For 9 bromine-doped crystals, the distance to the site's neighbours, substitution energy and change in volume per atom come from calculations with PBE in VASP. The table collects them.

```
crystal  crystal structure                                                              defect  mean distance to neighbours (Å)  substitution energy (eV)  change in volume (%)
CuBiSeO             P4/nmm                                          Br-doped, cell of 32 atoms                            3.266                       0.1                  3.74
ZnCdSeS         I2_12_12_1                                          Br-doped, cell of 32 atoms                            2.812                       0.9                  3.11
MgZnSe2               P3m1                                          Br-doped, cell of 36 atoms                            2.804                       1.3                  2.12
PdTeSe                P3m1                                          Br-doped, cell of 27 atoms                            2.744                       0.0                  1.68
ZnGeSeC                R3m                                          Br-doped, cell of 28 atoms                            2.602                       0.3                  1.57
KNbSe2            P6_3/mmc  Br-doped, −2% biaxial strain in the (0001) plane, cell of 32 atoms                            2.735                       1.5                  0.91
Ca3TeC               Pm-3m                                          Br-doped, cell of 35 atoms                            3.624                       0.8                  0.18
Mg2TeSe              P-4m2                                          Br-doped, cell of 32 atoms                            2.817                       0.6                 −0.36
ZrTe             NiAs type                                          Br-doped, cell of 36 atoms                            2.917                       0.9                 −0.64
```

Br-doped KNbSe2 has the highest substitution energy in the table, 1.5 eV. Br-doped PdTeSe has the lowest, 0.0 eV. The data give no clear trend between the change in volume per atom and the substitution energy. The defect energies are for neutral defects. Atoms are exchanged with the pure elements.